# Calculated net spin moments per atom for crystals of space group P-3 that contain oxygen

Below are the net spin moments per atom of 13 crystals of space group P-3 that contain oxygen. None of these numbers are measured. They come from r2SCAN calculations done in VASP. The atomic positions and cell shapes were taken from a prior PBE+U relaxation. The mean atomic mass column comes from the chemical formula alone, not from the calculations.

```
crystal,net moment per atom (μB),mean atomic mass (u)
K14Mn2O9,0.40,32.05
Na4V5O12,0.24,25.65
CsNb2VO8,0.00,41.47
BaV2P2O8,0.00,33.01
CaFe2Ge2O8,0.00,32.69
NaCr6Ag2O12,0.71,35.37
Co2Ag14O9,0.30,70.88
Li14Mn2O9,0.40,14.04
Na14Co2O9,0.24,23.35
Li4Cr5O12,0.48,22.84
Na14Ni2O9,0.16,23.33
Li2V6TlO12,0.43,34.09
Na14Mn2O9,0.40,23.03
```

I could not see any consistent connection between the net spin moments per atom and the mean atomic masses in this set. The mean net spin moment per atom is 0.44 μB for the 3 crystals that contain lithium and 0.24 μB for all the others.